Point defects in crystals that contain silicon: substitution energy, change in volume per atom and distance to the site's neighbours

PET-MAD-S 1.6 calculations in UPET 0.3.1 give the substitution energy, change in volume per atom and distance to the site's neighbours of the 9 point defects in crystals that contain silicon listed here.

```
crystal	crystal structure	defect	substitution energy (eV)	change in volume (%)	mean distance to neighbours (Å)
Si9C	R3m	N-doped, cell of 40 atoms	-1.674	2.7	1.680
Si3Ge2	C2/m	Sb-doped, cell of 30 atoms	0.732	2.1	2.610
SiGe11	Cm	In-doped, cell of 24 atoms	0.392	2.0	2.556
ZnSiBiAs	R3m	Sn-doped, cell of 28 atoms	1.661	1.7	2.582
Si3Ge	R-3	In-doped, cell of 32 atoms	0.420	1.4	2.651
Si7Ge4Sn	Cm	As-doped, cell of 24 atoms	-0.066	0.0	2.511
W2MoSi4Ge2	Fmm2	V-doped, cell of 27 atoms	-0.340	-0.7	2.603
TaSiGe	P3_212	V-doped, cell of 27 atoms	0.250	-1.1	2.692
ZnSiN2	R3m	B-doped, cell of 28 atoms	1.747	-2.7	1.410
```

Of all entries, N-doped Si9C has the largest change in volume per atom (2.7 %) and B-doped ZnSiN2 the smallest (-2.7 %). The substitution energy does not follow the change in volume per atom in any clear way here.

Defect energies are for neutral defects, with atoms exchanged with the pure elements.